## Table of band gaps for crystals that contain germanium

VASP was used to calculate band gaps at the HSE06 level for 9 crystals that contain germanium, and the table reports the values obtained. Atomic positions and cell parameters were taken from a preceding PBEsol relaxation. The column for mean atomic mass is derived from the composition alone.

| crystal | structure | mean atomic mass (u) | band gap (eV) |
|---|---|---|---|
| Si5GeN8 | Cc | 23 | 5.8 |
| SiGe2SnO8 | P3m1 | 35 | 4.7 |
| TiGeO4 | I-4m2 | 31 | 4.1 |
| Ti2SiGeN4O2 | P1 | 28 | 3.8 |
| Hf2GeSnO8 | P2/m | 56 | 3.7 |
| GeSn3O8 | Immm | 46 | 2.8 |
| Sc2GeS4 | I-4m2 | 42 | 0.7 |
| Sc2GeTe4 | I-4m2 | 96 | 0.7 |
| Cd2Cu3AgGe2Te8 | C2 | 106 | 0.6 |

- Band gap ranges from 0.6 eV for Cd2Cu3AgGe2Te8 to 5.8 eV for Si5GeN8.
- Crystals with a higher mean atomic mass mostly have a smaller band gap.
- The tendency does not hold for SiGe2SnO8 compared with Ti2SiGeN4O2. Although the mean atomic mass of SiGe2SnO8 is higher (35 u against 28 u), its band gap, 4.7 eV, is larger than the 3.8 eV of Ti2SiGeN4O2.